I ran PBEsol+D3(BJ) calculations in GPAW 26.7.0 for 9 films that contain gallium. The table gives the resulting minimum direct gap and ionisation energy for each of them. All calculations start from structures relaxed with another method, PBE.

```
crystal	crystal structure	film	minimum direct gap (eV)	ionisation energy (eV)
Ga3BiAs2(100)	I-4m2	4.2 Å	0.62	4.3
GaInP2(11-20)	R3m	6.1 Å	0.75	5.4
Al2Ga3As3P2(100)	Imm2	8.0 Å	1.17	5.3
AlGa2As3(100)	Imm2	10.2 Å	1.19	5.1
GaN(110)	zinc blende	11.3 Å	1.47	5.8
GaP(110)	zinc blende	7.8 Å	1.89	5.4
GaAlN2(11-20)	P3m1	7.9 Å	2.07	5.8
GaAgSe2(110)	I-42d	4.3 Å	2.34	6.0
Ga2O3(0001)	R-3c	9.1 Å	2.58	7.0
```

The minimum direct gap ranges from 0.62 eV for Ga3BiAs2(100) up to 2.58 eV for Ga2O3(0001). A higher ionisation energy tends to come with a larger minimum direct gap here, although the pattern is not strict.

Compare GaInP2(11-20) with AlGa2As3(100): with ionisation energy values of 5.4 eV and 5.1 eV, the ionisation energy of GaInP2(11-20) is higher. Its minimum direct gap, however, is smaller, at 0.75 eV against 1.19 eV. Among the 3 crystals that contain arsenic, the minimum direct gap averages 0.99 eV. The remaining crystals average 1.85 eV.